Calculated density of states near the Fermi level and maximum atomic spin moment of point defects in crystals that contain manganese

For each of 10 point defects in crystals that contain manganese, the table gives the density of states near the Fermi level and maximum atomic spin moment, computed with r2SCAN using the unnamed code.

| crystal | crystal structure | defect | DOS within 0.4 eV of the Fermi level (states/eV per atom) | max. spin moment of an atom (μB) |
|---|---|---|---|---|
| MnPt3 | Cu3Au type | Sb-doped, cell of 32 atoms | 0.566 | 4.163 |
| MnNiP | P-62m | As-doped, cell of 27 atoms | 0.471 | 3.537 |
| MnFeNi6 | Fm-3m | Zn-doped, cell of 32 atoms | 0.531 | 3.526 |
| MnAl | P4/mmm | Cd-doped, cell of 32 atoms | 0.547 | 3.064 |
| Mn3Al10 | P6_3/mmc | close pair of Ga dopants, cell of 26 atoms | 0.401 | 2.189 |
| MnPt8 | I4/mmm | Mn-on-Pt antisite (next to 1 Mn and 11 Pt), cell of 27 atoms | 0.961 | 4.140 |
| Mn3Co3Pt2 | P4mm | 25% Au | 0.608 | 3.884 |
| MnZnNi6 | P4/mmm | In-doped, cell of 32 atoms | 0.696 | 3.620 |
| MnFe2NiB2 | Fmm2 | Li-doped, cell of 36 atoms | 0.464 | 2.911 |
| MnAlGe | P4/nmm | 12.5% Sn | 0.370 | 2.765 |

The density of states near the Fermi level and the maximum atomic spin moment move together for most of these crystals, a higher density of states near the Fermi level generally coming with a larger maximum atomic spin moment. The trend is not without exceptions. The density of states near the Fermi level of Cd-doped MnAl is higher than that of As-doped MnNiP, 0.547 states/eV per atom compared with 0.471 states/eV per atom, but the maximum atomic spin moment of Cd-doped MnAl is smaller: 3.064 μB against 3.537 μB. Another pair that goes against the trend is In-doped MnZnNi6 and Sb-doped MnPt3. Although In-doped MnZnNi6 has a higher density of states near the Fermi level (0.696 states/eV per atom, against 0.566 states/eV per atom for Sb-doped MnPt3), its maximum atomic spin moment is smaller: 3.620 μB as opposed to 4.163 μB. The maximum atomic spin moment spans the range from 2.189 μB for Mn3Al10 (close pair of Ga dopants) to 4.163 μB for Sb-doped MnPt3. Averaged over the 3 crystals that contain aluminium, the maximum atomic spin moment is 2.673 μB. For the others, it is 3.683 μB.